Calculations with revPBE in Quantum ESPRESSO 7.5 yield the band gap and volume per atom of 18 crystals that contain gallium, which the table collects. Mean atomic masses are given by the formula of each crystal and are not calculated results.

```
crystal,structure,mean atomic mass (u),band gap (eV),volume per atom (Å³)
ScGaO3,R3c,32.5,3.614,11.130
LaYGa2O6,P4/mmm,46.3,3.047,11.853
Al2GaN3,P3m1,27.6,2.803,11.154
GaAlN2,P3m1,31.2,2.675,11.350
LuGa2InO6,Cm,52.5,2.007,12.628
YAl2GaN4,P-42m,33.6,1.759,12.862
GaN,wurtzite,41.9,1.721,11.921
GaAlP2,P-4m2,39.7,1.694,21.165
AlGa2InP4,P-42m,50.6,1.335,22.453
GaP,wurtzite,50.3,1.314,21.228
GaN,rock salt,41.9,0.492,9.866
GaRu,CsCl type,85.4,0.000,14.068
Ga2AsN,P3m1,57.1,0.000,17.683
GaInAs2,P-4m2,83.6,0.000,27.205
GaNi,CsCl type,64.2,0.000,12.669
NbGa2,P6/mmm,77.5,0.000,16.713
Al2Ga,I4/mmm,41.2,0.000,17.331
Ga3SbAsP,P3m1,72.8,0.000,25.269
```

The mean atomic mass and the band gap mostly move in opposite directions: crystals with a higher mean atomic mass usually show a smaller band gap. LuGa2InO6 and Al2Ga depart from this pattern. The mean atomic mass is higher for LuGa2InO6 (52.5 u) than for Al2Ga (41.2 u), yet the band gap of LuGa2InO6, at 2.007 eV, is larger than the 0.000 eV found for Al2Ga. For GaN (wurtzite) and Al2Ga, the mean atomic mass is almost the same (41.9 u and 41.2 u), while the band gap is 1.721 eV for the first and 0.000 eV for the second. The volumes obtained with revPBE are typically a little larger than measured values, and the densities are correspondingly a little too low.